This table gives calculated maximum shift of a host atom and gap between filled and empty levels for 9 point defects in crystals that contain oxygen. The calculations used r2SCAN and were run in VASP 6.6.1.

| crystal | crystal structure | defect | max. shift of a host atom (Å) | gap between filled and empty levels (eV) |
|---|---|---|---|---|
| Ba2ZrTiO6 | Fm-3m | Ba interstitial, cell of 31 atoms | 0.8 | 0.000 |
| MgO | zinc blende | H interstitial, cell of 33 atoms | 0.3 | 0.000 |
| LaCuSeO | P4/nmm | La vacancy, cell of 31 atoms | 0.2 | 0.000 |
| PdO | P4_2/mmc | H interstitial, cell of 33 atoms | 0.1 | 0.000 |
| ZnAl2O4 | spinel | Zn vacancy, cell of 27 atoms | 0.1 | 0.018 |
| CrFeO3 | R-3 | Cr vacancy, cell of 39 atoms | 0.2 | 0.190 |
| Al2O3 | R-3 | Al vacancy (site 3 of 3), cell of 39 atoms | 0.2 | 0.354 |
| Si3GeO8 | C2 | Cu interstitial, cell of 25 atoms | 0.9 | 0.722 |
| ZrHf3O8 | I-42m | Zr-on-Hf antisite (4-fold site), cell of 24 atoms | 0.0 | 4.926 |

There is no obvious link between the maximum shift of a host atom and the gap between filled and empty levels here.